Density, volume per atom and formation energy of crystals of three elements

I calculated the density, volume per atom and formation energy of 10 crystals of three elements with rev-vdW-DF2, using VASP 6.6.1, and collect the results in the table below. The mean atomic mass is given for reference and comes from the chemical formula, not from any calculation.

```
crystal   structure  density (g/cm³)  mean atomic mass (u)  volume per atom (Å³)  formation energy (eV/atom)
B2SbN3        P-6m2            4.936                 30.90                 10.40                       1.271
NbGe2Sb        P3m1            6.072                 89.98                 24.61                       0.272
In4IN          P3m1            6.744                100.03                 24.63                       0.045
Sb4Te5Se       C2/m            6.294                120.40                 31.77                      -0.156
GaCCl         P-3m1            4.192                 39.06                 15.47                      -0.189
Zn2GeTe3       P3m1            5.120                 97.70                 31.69                      -0.194
ZnHgSe2        C2/m            7.956                105.98                 22.12                      -0.232
Mo6As5P       P-62m            8.527                 81.77                 15.92                      -0.293
In2TeSe      P6_3mc            5.458                109.05                 33.18                      -0.367
TiGeO4        P-4m2            5.141                 30.75                  9.93                      -2.377
```

In this set, the volume per atom is largest for In2TeSe and smallest for TiGeO4, at 33.18 Å³ and 9.93 Å³ respectively. As a rule, though not without exception, a crystal with a higher mean atomic mass also has a larger volume per atom here. The trend breaks down for ZnHgSe2 relative to Zn2GeTe3. Its mean atomic mass is higher, at 105.98 u against 97.70 u, but its volume per atom is smaller, at 22.12 Å³ against 31.69 Å³.